The elastic constant C12, band gap and minimum optical phonon frequency of crystals that contain oxygen

For 12 crystals that contain oxygen, we calculated the elastic constant C12, band gap and minimum optical phonon frequency with vdW-DF-C09, using SIESTA. The results are collected in the table that follows.

| crystal | C12 (GPa) | band gap (eV) | min. optical phonon at Γ (cm⁻¹) |
|---|---|---|---|
| WO3 (ReO3 type) | 43.44 | 0.4 | -249.22 |
| LuGaO3 (cubic perovskite) | 116.04 | 2.9 | -162.54 |
| CdMoSiO6 (P312) | 167.17 | 1.7 | -51.04 |
| Na2O (Pn-3m) | 32.74 | 0.7 | -47.77 |
| ScAlBi2O6 (R3) | 145.48 | 1.7 | 102.29 |
| Li2SbPO6 (R-3) | 53.08 | 2.0 | 107.91 |
| LaScO3 (P-6m2) | 106.18 | 1.3 | 114.40 |
| MgHgO2 (R-3m) | 47.47 | 1.7 | 121.40 |
| Li2VSbO6 (R-3) | 60.18 | 1.6 | 141.47 |
| ScAlIn2O6 (R3) | 161.00 | 2.5 | 149.41 |
| Sr2SiO4 (I4/mmm) | 91.48 | 4.2 | 152.15 |
| NiH2O2 (P-3m1) | 84.46 | 0.8 | 332.47 |

No crystal here exceeds NiH2O2 in minimum optical phonon frequency, which reaches 332.47 cm⁻¹, and none falls below WO3, at -249.22 cm⁻¹. The minimum optical phonon frequency does not appear to follow the band gap in any clear way for this set of crystals. If any phonon frequency in the table is negative, the structure has an imaginary mode. That is enough to say that the crystal is not stable in this form.